# Crystals that contain cadmium compared by band gap, density and mean nearest-neighbour distance

This brief covers 18 crystals that contain cadmium. For each, it gives band gap, density and mean nearest-neighbour distance. The values come from PBE+D3(BJ) calculations run in SIESTA.

| crystal | band gap (eV) | density (g/cm³) | mean nearest-neighbour distance (Å) |
|---|---|---|---|
| MgZnCd2O4 (Amm2) | 0.688 | 5.3 | 2.0350 |
| MgZnCd2S2O2 (Amm2) | 1.274 | 4.4 | 2.1372 |
| MgCdO2 (P4/mmm) | 0.382 | 5.9 | 2.2753 |
| Zn5CdHg2S8 (Pm) | 1.232 | 5.3 | 2.3588 |
| CdZnS2 (R3m) | 1.500 | 4.5 | 2.3978 |
| Zn3CdSe4 (P-43m) | 1.238 | 5.4 | 2.4792 |
| CdS (R3m) | 1.316 | 4.7 | 2.5418 |
| MgZnCd2Se4 (P1) | 1.163 | 4.8 | 2.5522 |
| CdAs2 (I4_122) | 0.381 | 5.9 | 2.5569 |
| MgZnCd2Se4 (Imm2) | 1.155 | 4.8 | 2.5586 |
| CdSe (zinc blende) | 0.705 | 5.6 | 2.6380 |
| Cs2CdCl3F (I4mm) | 3.419 | 3.8 | 2.6473 |
| Al2CdTe4 (I-4) | 1.798 | 5.0 | 2.6750 |
| Ga2CdTe4 (I-4) | 1.117 | 5.6 | 2.6918 |
| CdHgTeSe (Pmm2) | 0.000 | 6.7 | 2.7206 |
| CdHg3Te4 (P-43m) | 0.000 | 7.4 | 2.8082 |
| Cd3HgTe4 (P-43m) | 0.506 | 6.4 | 2.8098 |
| CaCd2Sb2 (P-3m1) | 0.256 | 6.0 | 2.9500 |

The density and the band gap tend to move in opposite directions. Crystals with a higher density mostly have a smaller band gap. The trend fails for Zn3CdSe4 and MgZnCd2Se4 (Imm2). By density, Zn3CdSe4 is ahead: 5.4 g/cm³ against 4.8 g/cm³. By band gap, the result is larger for Zn3CdSe4: 1.238 eV against 1.155 eV. Of the crystals listed, 4 contain mercury. On average, their band gap is 0.434 eV. For the others it is 1.171 eV.